Calculated surface energy, band gap, electron affinity and ionisation energy of films with (100) faces that contain oxygen

Here are the surface energy, band gap, electron affinity and ionisation energy I calculated for 21 films with (100) faces that contain oxygen, using PBEsol as implemented in GPAW 26.7.0.

| crystal | crystal structure | film | surface energy (J/m²) | band gap (eV) | electron affinity (eV) | ionisation energy (eV) |
|---|---|---|---|---|---|---|
| SnO2(100) | rutile | 4.8 Å | 1.288 | 1.88 | 6.187 | 8.07 |
| SrHf2PbO6(100) | I-42m | 5.7 Å | 1.062 | 3.72 | 1.369 | 5.09 |
| HfWO4(100) | P2_1 | 9.8 Å | 1.276 | 0.31 | 4.263 | 4.57 |
| Ta2ZnO6(100) | P4_2/mnm | 7.1 Å | 1.043 | 3.08 | 4.371 | 7.45 |
| HgSO4(100) | Pmn2_1 | 13.1 Å | 0.321 | 1.64 | 5.924 | 7.57 |
| NbNO(100) | I4_1md | 3.9 Å | 0.608 | 1.84 | 5.005 | 6.84 |
| BaTa2O6(100) | Pbam | 6.1 Å | 0.880 | 2.82 | 2.874 | 5.69 |
| ZnO(100) | P4_2/mnm | 11.0 Å | 0.686 | 0.96 | 4.768 | 5.73 |
| In2O3(100) | Pbcn | 12.0 Å | 1.167 | 0.98 | 4.947 | 5.92 |
| MgPbO2(100) | P4/nmm | 4.0 Å | 0.698 | 1.87 | 2.941 | 4.81 |
| Ba2CaB2O6(100) | C2/m | 12.6 Å | 0.881 | 3.12 | 0.924 | 4.04 |
| Sr2HfTiO6(100) | I4/m | 8.4 Å | 1.227 | 3.00 | 3.148 | 6.15 |
| HfTiO4(100) | Pmma | 7.8 Å | 0.844 | 2.42 | 4.373 | 6.79 |
| TiSiO4(100) | Cmmm | 15.6 Å | 0.862 | 0.96 | 6.572 | 7.53 |
| TiO2(100) | rutile | 9.2 Å | 0.826 | 2.42 | 5.289 | 7.71 |
| SiO2(100) | P4_32_12 | 7.5 Å | 0.379 | 5.88 | 1.901 | 7.78 |
| YTaO4(100) | P2_1 | 15.3 Å | 1.241 | 2.88 | 3.946 | 6.83 |
| TaBO4(100) | I4_1/amd | 9.3 Å | 1.355 | 2.96 | 4.339 | 7.30 |
| Al2O3(100) | C2/m | 17.3 Å | 0.766 | 4.27 | 2.603 | 6.88 |
| ZrHfO4(100) | I-4m2 | 4.0 Å | 0.909 | 4.49 | 2.897 | 7.39 |
| ZrO2(100) | P2_1/c | 5.1 Å | 1.481 | 3.35 | 4.020 | 7.37 |

TiSiO4(100) comes out with the largest electron affinity in the table (6.572 eV), and Ba2CaB2O6(100) with the smallest electron affinity (0.924 eV). The band gap and the electron affinity broadly run against each other here, so that a larger band gap usually comes with a smaller electron affinity. SnO2(100) and HfWO4(100) go against the trend. With a band gap of 1.88 eV, SnO2(100) lies above HfWO4(100) at 0.31 eV, while its electron affinity is larger, at 6.187 eV against 4.263 eV. For SnO2(100) and MgPbO2(100) the band gap is nearly the same, 1.88 eV against 1.87 eV, whereas the electron affinity differs markedly, 6.187 eV against 2.941 eV.